Calculated change in volume per atom and maximum atomic spin moment for point defects in crystals that contain zinc

This table contains calculated values of the change in volume per atom and maximum atomic spin moment for 11 point defects in crystals that contain zinc. The calculations were made with r2SCAN+rVV10 in the unnamed plane-wave code.

```
crystal     crystal structure                      defect  change in volume (%)  max. spin moment of an atom (μB)
InGaZnO4                  R3m  Cr-doped, cell of 28 atoms                 -2.38                             2.643
ZnSnP2                  I-42d   W-doped, cell of 32 atoms                 -1.13                             1.036
ZnAlGaO4                 Imma  Li-doped, cell of 28 atoms                 -0.60                             0.120
Cu2ZnSnSe4              I-42m  Nb-doped, cell of 40 atoms                 -0.60                             0.725
ZnS                    P6_3mc  Ni-doped, cell of 36 atoms                 -0.57                             1.365
Cu2ZnSnS4               I-42m  Cr-doped, cell of 40 atoms                  0.37                             3.411
ZnTe                 wurtzite  Cr-doped, cell of 36 atoms                  0.41                             3.813
ZnSe                 wurtzite  Mn-doped, cell of 36 atoms                  0.61                             4.395
ZnO               zinc blende  Pd-doped, cell of 32 atoms                  1.48                             1.136
Zn2AlCuTe4              I-42m  Sn-doped, cell of 40 atoms                  1.69                             0.131
ZnSiN2                 Pna2_1  Sb-doped, cell of 32 atoms                  4.00                             0.198
```

For these crystals, the maximum atomic spin moment shows no clear dependence on the change in volume per atom. Sb-doped ZnSiN2 has the largest change in volume per atom of the table, 4.00 %, and Cr-doped InGaZnO4 the smallest, -2.38 %.